Below are 7 lanthanum vacancies with their outward shift of the neighbours and maximum gap near the Fermi level. All values were calculated with r2SCAN using VASP.

```
crystal	crystal structure	defect	mean outward shift of neighbours (Å)	max. gap near the Fermi level (eV)
LaGaO3	R-3c	La vacancy, cell of 29 atoms	0.14	3.3
LaCuSeO	P4/nmm	La vacancy, cell of 31 atoms	0.24	2.3
LaYO3	P2/m	La vacancy, cell of 29 atoms	0.39	3.0
La2TaNbO8	P2	La vacancy (site 2 of 2), cell of 23 atoms	0.14	2.3
LaCl3	P6_3/m	La vacancy, cell of 23 atoms	0.07	4.0
LaTlSe2	R-3m	La vacancy, cell of 27 atoms	0.30	2.1
La2O3	P-3m1	La vacancy, cell of 29 atoms	0.33	4.3
```

There is no clear connection between the outward shift of the neighbours and the maximum gap near the Fermi level for these crystals. At 4.3 eV, the maximum gap near the Fermi level of the La vacancy in La2O3 is the largest maximum gap near the Fermi level here. The smallest maximum gap near the Fermi level is that of the La vacancy in LaTlSe2, at 2.1 eV.